# Computed defect formation energy and gap between filled and empty levels for point defects in crystals that contain oxygen

Below are r2SCAN+D3(BJ) values of defect formation energy and gap between filled and empty levels for 8 point defects in crystals that contain oxygen, all calculated with VASP.

```
crystal    crystal structure                                     defect  defect formation energy (eV)  gap between filled and empty levels (eV)
BaP2H4O4                Ccce                O vacancy, cell of 43 atoms                           4.6                                       4.0
ZnCdH4O4                P2/m  O vacancy (1-fold site), cell of 29 atoms                           3.5                                       3.2
Bi2SeO5                 Aem2  O vacancy (site 5 of 6), cell of 31 atoms                           2.6                                       2.0
BiC2O3                  C2/m  O vacancy (1-fold site), cell of 35 atoms                           4.0                                       1.9
Cu2SO4                  Fddd                O vacancy, cell of 27 atoms                           2.9                                       1.4
AgNO2                   Imm2                O vacancy, cell of 31 atoms                           2.3                                       0.4
HgO                   P3_121           H interstitial, cell of 25 atoms                          -0.1                                       0.0
Al2CdSnO6              P-3m1          Li interstitial, cell of 31 atoms                          -2.4                                       0.0
```

In most cases, the higher the defect formation energy, the larger the gap between filled and empty levels. Compared with the O vacancy in ZnCdH4O4, the O vacancy in BiC2O3 has a higher defect formation energy (4.0 eV versus 3.5 eV) and yet a smaller gap between filled and empty levels (1.9 eV versus 3.2 eV). Defect energies are for neutral defects, with atoms exchanged with the pure elements.